The table lists the density of states near the Fermi level and work function of 11 films with (100) faces, calculated with r2SCAN+rVV10 in VASP 6.6.1. The crystal structures had been relaxed with PBE before these calculations.

```
crystal          crystal structure   film  DOS within 0.2 eV of the Fermi level (states/eV per atom)  work function (eV)
TiNiSi2(100)                Pmn2_1  5.7 Å                                                        0.7                 4.5
ScTaRu2Si2(100)             Pmn2_1  8.0 Å                                                        0.7                 4.5
TiAl4(100)                    C2/m  7.2 Å                                                        0.7                 4.5
LaPd2Sb2(100)               P4/nmm  4.7 Å                                                        0.5                 4.4
Ag3Sn(100)                    Pmmn  4.9 Å                                                        0.5                 4.5
LaCu2Ge2(100)               I4/mmm  6.4 Å                                                        0.5                 4.0
LaNi2B2C(100)               I4/mmm  5.7 Å                                                        0.5                 3.8
HfAl3(100)                  I4/mmm  4.0 Å                                                        0.5                 4.1
Nb3B2(100)                  P4/mbm  9.3 Å                                                        0.5                 4.0
Ti2SiC(100)                 Pmn2_1  8.9 Å                                                        0.4                 3.9
In2Au(100)                  P4/nmm  5.3 Å                                                        0.4                 4.2
```

A larger work function tended to go with a higher density of states near the Fermi level. Against this, In2Au(100) had a larger work function than LaNi2B2C(100) (4.2 eV and 3.8 eV), while its density of states near the Fermi level was lower (0.4 states/eV per atom and 0.5 states/eV per atom).